Minimum direct gap, ionisation energy and electron affinity for a set of sheets that contain oxygen

The table lists the minimum direct gap, ionisation energy and electron affinity of 6 sheets that contain oxygen, calculated with LDA in CP2K. All structures used here had previously been relaxed with rev-vdW-DF2.

\begin{tabular}{lrrrr}
\hline
crystal & form & minimum direct gap (eV) & ionisation energy (eV) & electron affinity (eV) \\
\hline
V2PbO6 & 2 layers & 1.9 & 7.818 & 5.884 \\
MoO3 & single layer & 2.5 & 8.724 & 7.168 \\
TiGeO3 & single layer & 2.0 & 5.800 & 4.021 \\
AgPb4ClO4 & single layer & 2.7 & 5.525 & 2.966 \\
Tl4O3 & 2 layers & 1.0 & 4.810 & 3.949 \\
PbSeO3 & 2 layers & 3.1 & 6.142 & 3.112 \\
\hline
\end{tabular}

The highest ionisation energy in the table belongs to MoO3 (8.724 eV), the lowest to Tl4O3 (4.810 eV). As a rule, the crystals with the larger electron affinity are also those whose ionisation energy is higher. TiGeO3 and PbSeO3 go against this tendency. The electron affinity of TiGeO3 is larger (4.021 eV against 3.112 eV), while its ionisation energy is lower: 5.800 eV against 6.142 eV.